For 8 crystals of space group R3m, static permittivity, maximum zone-centre phonon frequency without LO shift and minimum optical phonon frequency were computed. The method was PBE, and the program was VASP. The table shows the results.

\begin{tabular}{lrrr}
\hline
crystal & static relative permittivity & max. phonon at Γ, no LO shift (cm⁻¹) & min. optical phonon at Γ (cm⁻¹) \\
\hline
MgGaInO4 & 10.30 & 624 & 96.50 \\
RbClO3 & 5.60 & 877 & 71.60 \\
Al4AsP3 & 10.69 & 448 & 70.16 \\
KScPBr & 14.22 & 295 & 69.55 \\
NaScPBr & 16.53 & 308 & 68.80 \\
RbIO3 & 8.18 & 717 & 66.67 \\
RbScPBr & 14.26 & 289 & 64.12 \\
CsScPBr & 15.07 & 286 & 54.88 \\
\hline
\end{tabular}

Where the static permittivity is higher, the maximum zone-centre phonon frequency without LO shift is mostly lower. NaScPBr and RbScPBr break the trend. The static permittivity is higher for NaScPBr (16.53) than for RbScPBr (14.26). The maximum zone-centre phonon frequency without LO shift is higher for NaScPBr (308 cm⁻¹) than for RbScPBr (289 cm⁻¹). The mean static permittivity is 15.02 for the 4 crystals that contain bromine. It is 8.69 for the rest. Going down the group, the static permittivity changes direction: NaScPBr 16.53, KScPBr 14.22, RbScPBr 14.26, CsScPBr 15.07. NaScPBr has the highest static permittivity in the table, 16.53. The lowest static permittivity belongs to RbClO3, with 5.60.